**Computed values of transverse speed of sound, elastic constant C11, elastic constant C44 and elastic constant C13 for crystals that contain tungsten**

The table lists the transverse speed of sound, elastic constant C11, elastic constant C44 and elastic constant C13 of 6 crystals that contain tungsten, calculated with PBEsol in VASP.

| crystal | transverse speed of sound (km/s) | C11 (GPa) | C44 (GPa) | C13 (GPa) |
|---|---|---|---|---|
| Ba2CaWO6 (I4/m) | 2.72 | 198.58 | 30 | 76.03 |
| Ti2CuW (P4/mmm) | 2.49 | 241.12 | 67 | 116.70 |
| WSn2 (P6_222) | 2.48 | 246.28 | 66 | 101.00 |
| WMoC (P3m1) | 3.54 | 531.28 | 159 | 235.11 |
| WB (I4_1/amd) | 3.72 | 591.51 | 240 | 243.91 |
| Nb2WCN2 (P3m1) | 4.68 | 626.79 | 248 | 160.28 |

The transverse speed of sound and the elastic constant C44 tend to increase together across the table. Although Ba2CaWO6 has a higher transverse speed of sound than Ti2CuW (2.72 km/s and 2.49 km/s), its elastic constant C44 of 30 GPa is lower than the 67 GPa of Ti2CuW. Nb2WCN2 has the highest transverse speed of sound in the table, 4.68 km/s. The lowest value, 2.48 km/s, belongs to WSn2.